**Crystals of space group R3 compared by Poisson's ratio, lattice parameter c and Young's modulus**

Calculations with PBEsol in CP2K supplied the Poisson's ratio, lattice parameter c and Young's modulus shown for the 8 crystals of space group R3 in this table.

\begin{tabular}{lrrr}
\hline
crystal & Poisson's ratio & c (Å) & Young's modulus (GPa) \\
\hline
Zn2GeSnO6 & 0.365 & 13.893 & 127 \\
LuTaPb2O6 & 0.338 & 14.864 & 106 \\
CaCdSn2O6 & 0.321 & 15.278 & 134 \\
AlGaIn2O6 & 0.313 & 13.797 & 213 \\
AlIn3O6 & 0.310 & 14.122 & 198 \\
Sc3AlO6 & 0.292 & 13.804 & 240 \\
LiTa2AgO6 & 0.282 & 13.753 & 183 \\
Ge7Te6Se & 0.215 & 10.678 & 70 \\
\hline
\end{tabular}

As a rule, though with exceptions, a crystal whose lattice parameter c is larger also has a higher Poisson's ratio. Among the crystals that break the pattern are CaCdSn2O6 and Zn2GeSnO6, where a larger lattice parameter c for CaCdSn2O6 (15.278 Å against 13.893 Å) goes with a lower Poisson's ratio (0.321 against 0.365). No crystal here exceeds Zn2GeSnO6 in Poisson's ratio, and none falls below Ge7Te6Se, whose value of 0.215 compares with 0.365 for Zn2GeSnO6.

These results say nothing about whether each crystal can be made, and some of the structures exist only on paper.